# Calculated minimum direct gap and formation energy for a set of crystals that contain silicon

Using SCAN within VASP, we calculated the minimum direct gap and formation energy of 10 crystals that contain silicon. The results are collected in the table.

| crystal | structure | minimum direct gap (eV) | formation energy (eV/atom) |
|---|---|---|---|
| Si2Sn | I4_1/amd | 0.308 | 0.173 |
| Si4Ge5Sn | Imm2 | 0.467 | 0.056 |
| Si3Ge5 | P-43m | 0.689 | 0.025 |
| WSi2 | P6_422 | 0.937 | −0.202 |
| BaNa2SiTe4 | I-42m | 1.385 | −0.977 |
| Si3Ge | R3m | 1.474 | 0.018 |
| SrAlSiH | P3m1 | 1.478 | −0.526 |
| SiO2 | fluorite | 2.625 | −1.770 |
| BeSiN2 | I-42d | 4.210 | −1.463 |
| CaSiN2 | I-42d | 4.676 | −1.479 |

The largest minimum direct gap in the table, 4.676 eV, belongs to CaSiN2, and the smallest, 0.308 eV, to Si2Sn. The formation energy generally runs counter to the minimum direct gap, being lower in crystals whose minimum direct gap is larger. This tendency is not without exceptions. Although Si3Ge has the larger minimum direct gap (1.474 eV against 0.937 eV for WSi2), its formation energy of 0.018 eV/atom is higher than that of WSi2, −0.202 eV/atom.